Computed formation energy and volume per atom for a set of crystals of three elements

This section collects the formation energy and volume per atom of 12 crystals of three elements. Every value was obtained from PBEsol calculations carried out in GPAW.

| crystal | structure | formation energy (eV/atom) | volume per atom (Å³) |
|---|---|---|---|
| HfSi3O8 | C2/m | −2.79 | 9.011 |
| ScAl5N6 | R3 | −1.46 | 11.047 |
| NiBiO3 | R3c | −1.02 | 11.120 |
| Lu4CdPd | F-43m | −0.45 | 23.780 |
| Lu2Sc2Si3 | P-6m2 | −0.34 | 24.325 |
| Cu5Au3Sn8 | P-3m1 | −0.14 | 19.808 |
| Nb2CuRu | P4/mmm | −0.01 | 15.129 |
| Si4GeC3 | P-4m2 | 0.08 | 12.426 |
| Au3AsSe4 | I-42m | 0.09 | 25.279 |
| Si3Sn2Pb3 | P3m1 | 0.30 | 30.574 |
| SiSnC2 | P6_3mc | 0.39 | 13.038 |
| Fe3RuC4 | R3 | 0.52 | 8.788 |

Within this set, the volume per atom of a crystal gives little indication of its formation energy.